The ionisation energy, band gap and electron affinity of 8 films with (001) faces are given below. Each value is a calculated result. The calculations used r2SCAN in VASP.

\begin{tabular}{lrrrrr}
\hline
crystal & crystal structure & film & ionisation energy (eV) & band gap (eV) & electron affinity (eV) \\
\hline
Pb3Se2S(001) & Immm & 19.2 Å & 4.61 & 0.52 & 4.1 \\
Si(001) & Ia-3 & 10.0 Å, H-capped & 4.43 & 0.64 & 3.8 \\
MgZnO2(001) & I4\_1/amd & 4.3 Å & 4.66 & 1.77 & 2.9 \\
Cs2Se(001) & Pnma & 21.4 Å & 2.89 & 2.08 & 0.8 \\
TaNO(001) & P2\_1/c & 10.3 Å & 7.19 & 2.21 & 5.0 \\
Y2HfO5(001) & Cmcm & 5.4 Å & 4.15 & 3.01 & 1.1 \\
SiGeO4(001) & P2/c & 7.0 Å & 7.55 & 3.56 & 4.0 \\
ZrHfO4(001) & P-42\_1m & 12.9 Å & 5.87 & 4.09 & 1.8 \\
\hline
\end{tabular}

The ionisation energy ranges from 2.89 eV to 7.55 eV. The low end is Cs2Se(001). The high end is SiGeO4(001). Crystals with a higher ionisation energy mostly have a larger electron affinity as well. This is a tendency, not a strict rule.

ZrHfO4(001) and Pb3Se2S(001) go against this tendency. ZrHfO4(001) has the higher ionisation energy, 5.87 eV against 4.61 eV. Yet its electron affinity is smaller, 1.8 eV against 4.1 eV. Among the crystals here, 5 contain oxygen. For these, the ionisation energy averages 5.88 eV. For all others it averages 3.98 eV.